The table below lists the density and bulk modulus of 17 crystals that contain silver, which I calculated with MACE-MPA-0 in MACE. The column with the mean atomic mass comes from the formula alone. Whether all of these crystals can actually be made is not something these calculations show. Some of them exist only on paper.

```
crystal        structure  density (g/cm³)  mean atomic mass (u)  bulk modulus (GPa)
SrAg4PbO4             C2            6.913                  79.0                  35
Mn2In8CuAg          P422            7.723                 100.0                  53
Na6AgAuO4           Cmmm            3.775                  42.2                  36
Na2Al3AgO6          C2/c            4.457                  27.6                 144
Rb2NaTi2AgO6          C2            4.294                  41.1                  59
SrZrGa2Ag2          Imm2            6.747                  89.0                  64
Al4Ag3              C2/m            6.113                  61.6                  83
CuAg7              Fm-3m            9.776                 102.3                  87
LiAg2Sn         P4_2/mmc            7.534                  85.3                  53
CoAg3         Cu3Au type            9.631                  95.6                 100
Ni4Ag2Au3Sn3       P-3m1           11.798                 116.5                 112
In8AgAu             C222            7.886                 122.3                  40
Al4Ni3Cu3Ag2        P3m1            7.128                  57.5                 118
MgAg2SiS4             P1            3.696                  49.5                  55
Co10Ag3Pd             Pm            9.333                  72.8                 157
Ti2ZnAg           P4/mmm            6.771                  67.2                 117
Ti7Al4Ag3           P4mm            5.478                  54.8                 127
```

Co10Ag3Pd has the highest bulk modulus in the table, at 157 GPa, and SrAg4PbO4 the lowest bulk modulus, at 35 GPa. There is no consistent pattern linking bulk modulus to mean atomic mass among these entries.